For 9 crystals of space group R-3c that contain oxygen, the table gives the quasiparticle mass enhancement, Sommerfeld coefficient and maximum lasting d-shell moment as PBEsol+DMFT calculations in w2dynamics 1.1.5 on the bands of Quantum ESPRESSO 7.5 yield them. We take the geometries from an earlier relaxation with r2SCAN. The calculations assume a paramagnet at 600 K.

\begin{tabular}{lrrr}
\hline
crystal & mass enhancement & Sommerfeld coefficient γ (mJ/(K²·mol of atoms)) & max. lasting moment of a d shell (μB) \\
\hline
Mo2O3 & 1.1 & 0.25 & 0.000 \\
SrNbO3 & 1.2 & 0.84 & 0.168 \\
CaNbO3 & 1.3 & 1.12 & 0.219 \\
LaCuO3 & 1.3 & 0.73 & 0.103 \\
Ti2O3 & 1.4 & 1.47 & 0.165 \\
TiBiO3 & 1.6 & 1.40 & 0.311 \\
NiBiO3 & 2.6 & 2.60 & 0.617 \\
LaNiO3 & 2.6 & 1.99 & 0.544 \\
ScNiO3 & 2.7 & 2.83 & 0.636 \\
\hline
\end{tabular}

- Mo2O3 has the smallest Sommerfeld coefficient of the set and ScNiO3 the largest, with 0.25 mJ/(K²·mol of atoms) and 2.83 mJ/(K²·mol of atoms).
- On the whole, the quasiparticle mass enhancement grows with the Sommerfeld coefficient: where the Sommerfeld coefficient is larger, the quasiparticle mass enhancement is mostly larger too.
- SrNbO3 and LaCuO3 run against this trend: SrNbO3 has the larger Sommerfeld coefficient (0.84 mJ/(K²·mol of atoms) against 0.73 mJ/(K²·mol of atoms)), yet its quasiparticle mass enhancement is smaller, 1.2 against 1.3.
- The 3 crystals that contain nickel have a mean Sommerfeld coefficient of 2.47 mJ/(K²·mol of atoms), the others one of 0.97 mJ/(K²·mol of atoms).